For 8 crystals of space group I-42d that contain sulfur, the band gap and lattice parameter c were calculated with PBEsol in the unnamed plane-wave code. The results follow. Mean atomic mass is determined by the formula and was not calculated.

| crystal | band gap (eV) | mean atomic mass (u) | c (Å) |
|---|---|---|---|
| InAgS2 | 0.26 | 71.7 | 11.34 |
| MgHgS2 | 1.24 | 72.3 | 11.62 |
| AlAuS2 | 0.72 | 72.0 | 10.62 |
| SiS2 | 2.90 | 30.7 | 8.60 |
| InAuS2 | 0.00 | 94.0 | 11.47 |
| GaAuS2 | 0.00 | 82.7 | 10.66 |
| Ga2GeS | 0.68 | 61.0 | 11.29 |
| GaCuS2 | 0.80 | 49.3 | 10.49 |

The largest lattice parameter c in the table belongs to MgHgS2 (11.62 Å), the smallest to SiS2 (8.60 Å). The lattice parameter c and the mean atomic mass broadly increase together across the table. Compare InAgS2 and GaAuS2. The lattice parameter c is larger for InAgS2 (11.34 Å) than for GaAuS2 (10.66 Å), while the mean atomic mass is lower for InAgS2 (71.7 u) than for GaAuS2 (82.7 u). In the series AlAuS2 10.62 Å, GaAuS2 10.66 Å, InAuS2 11.47 Å, only one element changes, moving down its group, and the lattice parameter c increases each time.